For 8 single layers, we calculated the density of states near the Fermi level and maximum atomic spin moment with WC as implemented in FLEUR MaX-R8.1. Structural relaxation was carried out earlier with a separate method, PBEsol.

```
crystal	DOS within 0.2 eV of the Fermi level (states/eV per atom)	max. spin moment of an atom (μB)
FeCuCl4	0.53	3.7
FeBr2	0.82	3.5
Cr3Te4	0.50	3.4
Cr3S4	0.58	3.0
CrTe2	0.61	2.6
TaCrTe4	0.35	2.5
CrFeO4	1.05	1.8
VSnSe2S2	0.37	0.5
```

For these crystals, knowing the density of states near the Fermi level says little about the maximum atomic spin moment. CrFeO4 shows the highest density of states near the Fermi level, 1.05 states/eV per atom. At the other end, TaCrTe4 has the lowest density of states near the Fermi level, 0.35 states/eV per atom. A mean density of states near the Fermi level of 0.80 states/eV per atom is found for the 3 crystals that contain iron, while the other crystals average 0.48 states/eV per atom.